Volume per atom, density and formation energy computed for a set of crystals that contain germanium

We ran r2SCAN calculations in the unnamed code on 7 crystals that contain germanium and collected their volume per atom, density and formation energy in the table below. The mean atomic mass is not a calculated result. It follows directly from the formula.

```
crystal        structure  volume per atom (Å³)  mean atomic mass (u)  density (g/cm³)  formation energy (eV/atom)
GeSnTeSe          P4/mmm                  27.5                 99.48            6.009                     -0.1092
Ge3Sn3P8              R3                  22.6                 58.70            4.306                      0.1936
LaAl2Ge2           P-3m1                  22.5                 67.63            4.990                     -0.5533
Si3Ge3SnC           Amm2                  19.8                 54.11            4.539                      0.2095
MgScGe          P6_3/mmc                  18.9                 47.30            4.149                     -0.5190
Ge3SnC4             C2/m                  13.4                 48.08            5.970                      0.5852
Al4Si2GeSnO14         Cm                  10.8                 26.34            4.063                     -2.7527
```

No crystal in the table has a volume per atom above that of GeSnTeSe (27.5 Å³) or below that of Al4Si2GeSnO14 (10.8 Å³). Crystals with a higher mean atomic mass tend to have a larger volume per atom as well, though this is a tendency and not a strict rule. Take LaAl2Ge2 (mean atomic mass 67.63 u, volume per atom 22.5 Å³) and Ge3Sn3P8 (mean atomic mass 58.70 u, volume per atom 22.6 Å³). The first has the higher mean atomic mass, but its volume per atom is smaller, which goes against the trend.